Listed below are 11 crystals that contain phosphorus together with their formation energies. These values were obtained from calculations with PBE performed in VASP. Unlike the other columns, the mean atomic mass was derived from the formula of each crystal rather than calculated.

| crystal | structure | mean atomic mass (u) | formation energy (eV/atom) |
|---|---|---|---|
| Li2AuP | P6_3/mmc | 60 | −0.610 |
| OsWP4 | Cm | 83 | −0.238 |
| La3PrCo8P8 | P4/mmm | 64 | −1.007 |
| AlGa2PN2 | P3m1 | 38 | −0.470 |
| In2Pt8P | P4/mmm | 166 | −0.409 |
| Pr2V6AsP4 | I4/mmm | 60 | −0.756 |
| Ga5Sb2As2P | R3m | 77 | −0.237 |
| Y2Sc3InP6 | Cm | 51 | −1.224 |
| Al4PS3N | P-6m2 | 28 | −0.361 |
| Al8Sb3As2P3 | P3m1 | 51 | −0.347 |
| AlB2P3 | R32 | 24 | 0.100 |

The values in the table gave no indication that the formation energy depended on the mean atomic mass in a systematic way. The highest formation energy in the table was found for AlB2P3 (0.100 eV/atom), the lowest for Y2Sc3InP6 (−1.224 eV/atom).